Using the unnamed code with r2SCAN, we calculated the lattice parameter a, bulk modulus, longitudinal speed of sound and Young's modulus of 7 crystals with the rock-salt structure that contain phosphorus. The table summarises these values.

| crystal | a (Å) | bulk modulus (GPa) | longitudinal speed of sound (km/s) | Young's modulus (GPa) |
|---|---|---|---|---|
| LaP | 6.071 | 76.25 | 5.27 | 118.41 |
| SnP | 5.553 | 81.51 | 4.83 | 103.78 |
| NbP | 5.066 | 177.24 | 6.84 | 228.61 |
| TiP | 4.983 | 142.73 | 7.90 | 225.37 |
| InP | 5.493 | 85.55 | 4.94 | 108.55 |
| ScP | 5.318 | 102.60 | 7.65 | 171.75 |
| AlP | 5.047 | 110.37 | 7.83 | 140.94 |

The lattice parameter a ranges from 4.983 Å for TiP up to 6.071 Å for LaP. Crystals with a larger lattice parameter a mostly have a lower bulk modulus, although this is a tendency rather than a strict rule. Not every pair follows this. Although NbP has a larger lattice parameter a than TiP (5.066 Å against 4.983 Å), its bulk modulus is higher (177.24 GPa against 142.73 GPa).